# Crystals of two elements: elastic constant C12, elastic constant C11 and Young's modulus

For 8 crystals of two elements, elastic constant C12, elastic constant C11 and Young's modulus were calculated with PBEsol+D3(BJ), using GPAW 26.7.0. The table gives the results.

\begin{tabular}{lrrr}
\hline
crystal & C12 (GPa) & C11 (GPa) & Young's modulus (GPa) \\
\hline
MgO (rock salt) & 88 & 329 & 322.06 \\
GaN (zinc blende) & 170 & 281 & 255.50 \\
TeO2 (rutile) & 152 & 186 & 132.33 \\
Al2Au (antifluorite) & 104 & 165 & 115.11 \\
LiH (rock salt) & 8 & 110 & 108.60 \\
CaHg (CsCl type) & 39 & 71 & 69.26 \\
GaBi (zinc blende) & 38 & 67 & 56.85 \\
SrHg (CsCl type) & 30 & 57 & 52.38 \\
\hline
\end{tabular}

329 GPa for MgO is the highest elastic constant C11 listed. The lowest is 57 GPa, for SrHg. Sorted by elastic constant C11, the crystals stand in exactly the same order as sorted by Young's modulus.